## Poisson's ratio and formation energy of selected crystals of three elements

The table below lists Poisson's ratio and formation energy for 6 crystals of three elements, calculated with r2SCAN in VASP.

```
crystal                    Poisson's ratio  formation energy (eV/atom)
HfPbO3 (cubic perovskite)            0.277                     -2.8263
Si5GeSn2 (Amm2)                      0.223                      0.0976
KCdBi (P4/nmm)                       0.280                     -0.4328
LaLuO3 (P3m1)                        0.384                     -3.7410
Al3GaSb4 (Amm2)                      0.251                     -0.2480
GeSnO4 (Pmmm)                        0.290                     -1.7914
```

The formation energy of Si5GeSn2 is the highest in the set (0.0976 eV/atom), and that of LaLuO3 is the lowest (-3.7410 eV/atom). Formation energy and Poisson's ratio run against each other here: a higher formation energy mostly comes with a lower Poisson's ratio. The tendency breaks for KCdBi and HfPbO3. Although the formation energy of KCdBi (-0.4328 eV/atom) is higher than that of HfPbO3 (-2.8263 eV/atom), the Poisson's ratio of KCdBi (0.280) is higher than that of HfPbO3 (0.277). Mean formation energy: -2.7862 eV/atom for the 3 crystals that contain oxygen, -0.1944 eV/atom for the remaining ones.